Computed lattice parameter a and formation energy of crystals with the rutile structure

For 10 crystals with the rutile structure, the table gives the lattice parameter a and formation energy, as calculated with PET-OMAD-S in UPET. The column of mean atomic mass is derived from the formula alone.

| crystal | a (Å) | formation energy (eV/atom) | mean atomic mass (u) |
|---|---|---|---|
| MgH2 | 4.474 | -0.21 | 8.8 |
| Ti2N | 4.898 | -1.49 | 36.6 |
| SiS2 | 5.576 | -0.43 | 30.7 |
| WS2 | 5.804 | -0.50 | 82.7 |
| GeS2 | 5.854 | -0.09 | 45.6 |
| NbS2 | 6.005 | -0.97 | 52.3 |
| SnS2 | 6.076 | -0.26 | 60.9 |
| CaCl2 | 6.333 | -2.45 | 37.0 |
| RuPb2 | 6.800 | 0.31 | 171.8 |
| PbBr2 | 7.049 | -1.00 | 122.3 |

PbBr2 has the largest lattice parameter a in the table, 7.049 Å, and MgH2 the smallest, 4.474 Å. The lattice parameter a tends to be larger where the mean atomic mass is higher. This does not hold for WS2 and CaCl2. The mean atomic mass of WS2, 82.7 u, exceeds the 37.0 u of CaCl2, but the lattice parameter a of WS2 is smaller: 5.804 Å against 6.333 Å. In the series SiS2 5.576 Å, GeS2 5.854 Å, SnS2 6.076 Å, one element moves down its group, and the lattice parameter a rises at each step.